Below are the change in volume per atom and density of states near the Fermi level for 9 point defects in crystals that contain titanium. I obtained every value from r2SCAN calculations run in the unnamed code.

```
crystal  crystal structure                      defect  change in volume (%)  DOS within 0.4 eV of the Fermi level (states/eV per atom)
TiB                   Pnma   W-doped, cell of 32 atoms                -0.584                                                      0.450
Ti2In5              P4/mbm                      25% Zr                 2.658                                                      0.604
TiPt8               I4/mmm                    4.17% Au                 0.531                                                      0.798
TiNbAl6               Cmmm                    16.7% Sn                 5.153                                                      0.231
TiS              NiAs type  Se-doped, cell of 36 atoms                 0.943                                                      0.621
TiAl3               I4/mmm                    8.33% Hg                 2.097                                                      0.410
ZrTiSi4               Amm2  Ge-doped, cell of 30 atoms                 0.548                                                      0.265
Ti2Cu               I4/mmm  Co-doped, cell of 27 atoms                -0.916                                                      0.666
TiWO5               Pmn2_1                        5% F                -0.783                                                      0.102
```

I find the largest change in volume per atom for TiNbAl6 with 16.7% Sn, at 5.153 %, and the smallest change in volume per atom for Co-doped Ti2Cu, at -0.916 %. The values of change in volume per atom do not follow the density of states near the Fermi level in any obvious way.